# Calculated values: lattice parameter a and minimum optical phonon frequency of crystals of space group Pm that contain arsenic

The table below lists lattice parameter a and minimum optical phonon frequency for 12 crystals of space group Pm that contain arsenic, calculated with PBE in VASP.

| crystal | a (Å) | min. optical phonon at Γ (cm⁻¹) |
|---|---|---|
| AlGa2AsN4 | 5.505 | 97 |
| Al2AsP | 6.879 | 72 |
| Al2GaSb2As | 6.033 | 47 |
| GaIn3SbAs3 | 7.184 | 29 |
| Al3InAs2P2 | 7.003 | 51 |
| Cs3KAg2As2 | 6.792 | 36 |
| In4SbAsP2 | 7.578 | 33 |
| In4As2PN | 6.750 | 44 |
| Ga4SbAsP2 | 7.042 | 47 |
| Ga3In3SbAs5 | 7.426 | 40 |
| Ga2BAsN4 | 5.209 | 105 |
| Ga2In2AsN3 | 5.861 | 71 |

Crystals with a higher minimum optical phonon frequency tend to have a smaller lattice parameter a, though not without exceptions. The tendency breaks for Al2AsP and Al2GaSb2As. Although the minimum optical phonon frequency of Al2AsP (72 cm⁻¹) is higher than that of Al2GaSb2As (47 cm⁻¹), the lattice parameter a of Al2AsP (6.879 Å) is larger than that of Al2GaSb2As (6.033 Å). Another case of this kind concerns Al3InAs2P2 and In4As2PN. Of the two, Al3InAs2P2 has the higher minimum optical phonon frequency, 51 cm⁻¹ as opposed to 44 cm⁻¹, whereas its lattice parameter a is larger: 7.003 Å against 6.750 Å for In4As2PN. These results don't establish that all the crystals can be made. A few exist only on paper.